This table collects calculated band gaps for 9 crystals of space group I-4. The calculations used PBEsol+D3(BJ) and were carried out in GPAW. The crystal structures were relaxed with PBEsol before these calculations. Mean atomic masses are taken from the chemical formulas, not from the calculations.

| crystal | mean atomic mass (u) | band gap (eV) |
|---|---|---|
| GaAuHg2Te4 | 147.28 | 0.00 |
| AlHgBiTe4 | 135.28 | 0.20 |
| ZnIn2Te4 | 115.06 | 0.85 |
| ZnGa2Te4 | 102.18 | 0.95 |
| GeSnSe4 | 84.54 | 1.18 |
| Ga2CdSe4 | 81.11 | 1.38 |
| Mg2SiSnP4 | 39.91 | 1.63 |
| ZnGa2S4 | 47.58 | 2.37 |
| Al2CdS4 | 42.09 | 2.83 |

In general, a higher mean atomic mass goes with a smaller band gap in this table. ZnGa2S4 is an exception to this: its mean atomic mass is higher than that of Mg2SiSnP4 (47.58 u against 39.91 u), yet its band gap is larger (2.37 eV against 1.63 eV).